### Volume per atom, Poisson's ratio and longitudinal speed of sound of crystals of space group R-3

The table below lists the volume per atom, Poisson's ratio and longitudinal speed of sound of 7 crystals of space group R-3. I calculated all values with PET-OMat-S in UPET 0.3.1.

| crystal | volume per atom (Å³) | Poisson's ratio | longitudinal speed of sound (km/s) |
|---|---|---|---|
| La3Ni2 | 25.53 | 0.42 | 2.74 |
| MgSnSe3 | 25.36 | 0.33 | 3.96 |
| ZnCdC2S6 | 19.23 | 0.36 | 4.58 |
| Li2NbBiO6 | 11.73 | 0.26 | 6.05 |
| MgSnO3 | 11.73 | 0.28 | 6.61 |
| MgGeO3 | 10.10 | 0.27 | 7.72 |
| MgSiO3 | 9.07 | 0.24 | 9.70 |

A larger volume per atom tends to come with a higher Poisson's ratio here, although the pattern is not strict. Compare MgSnSe3 with ZnCdC2S6: with volume per atom values of 25.36 Å³ and 19.23 Å³, the volume per atom of MgSnSe3 is larger. Its Poisson's ratio, however, is lower, at 0.33 against 0.36. Moving one element down its group gives MgSiO3 0.24, MgGeO3 0.27, MgSnO3 0.28. The Poisson's ratio increases throughout. No crystal in the table has a Poisson's ratio above that of La3Ni2 (0.42) or below that of MgSiO3 (0.24). With volume per atom values of 25.53 Å³ and 25.36 Å³, La3Ni2 and MgSnSe3 are hard to tell apart by volume per atom. Their Poisson's ratio separates them clearly, 0.42 against 0.33.